**Table of maximum shift of a host atom, density of states near the Fermi level and defect formation energy for point defects in crystals that contain arsenic**

VASP 6.6.1 was used with PBEsol to calculate the maximum shift of a host atom, density of states near the Fermi level and defect formation energy of the 14 point defects in crystals that contain arsenic tabulated below.

```
crystal     crystal structure                                              defect  max. shift of a host atom (Å)  DOS within 0.4 eV of the Fermi level (states/eV per atom)  defect formation energy (eV)
AlGaAsN                  P3m1                 Al-on-Ga antisite, cell of 36 atoms                            0.0                                                        0.1                        -0.638
Ga6AsP2N3                  Cm          Ga vacancy (site 5 of 6), cell of 23 atoms                            2.0                                                        0.1                         2.661
BeGeAs2                  P3m1                        Be vacancy, cell of 35 atoms                            0.3                                                        0.1                         1.847
Na2Zn2SbAs               P4mm   Zn-on-Na antisite (9-fold site), cell of 24 atoms                            0.1                                                        0.2                         1.922
Ga2InSb2As               P3m1  As-on-Ga antisite (next to 4 Sb), cell of 24 atoms                            0.1                                                        0.2                         1.400
B2AsN                      Pm          As vacancy (site 1 of 3), cell of 23 atoms                            0.6                                                        0.2                         2.506
In3As2N                  P3m1                   As interstitial, cell of 25 atoms                            1.2                                                        0.2                         0.888
Nb4AsP3                  Pmm2           P vacancy (site 3 of 3), cell of 31 atoms                            0.1                                                        0.4                         4.486
Ag3AsO4                 P-43n                    O interstitial, cell of 33 atoms                            0.3                                                        0.4                         1.153
Mg10InAs                 Amm2   As-on-Mg antisite (site 3 of 7), cell of 36 atoms                            0.4                                                        0.4                        -0.652
W2As3                    C2/m           W vacancy (8-fold site), cell of 29 atoms                            0.2                                                        0.4                         1.508
BaPtAs                  P2_13                 As-on-Pt antisite, cell of 24 atoms                            0.2                                                        0.5                         1.293
MoAs                 P6_3/mmc          Mo vacancy (site 2 of 2), cell of 31 atoms                            0.1                                                        0.5                         0.293
CdPd5As                P4/mmm                 Cd-on-As antisite, cell of 28 atoms                            0.1                                                        0.5                         2.578
```

There is no discernible trend connecting density of states near the Fermi level with defect formation energy in this set. Of the crystals listed, the As-on-Mg antisite in Mg10InAs has the lowest defect formation energy (-0.652 eV) and the P vacancy in Nb4AsP3 the highest (4.486 eV). Every defect in this data set is neutral, and the energies assume that atoms are exchanged with the pure elements.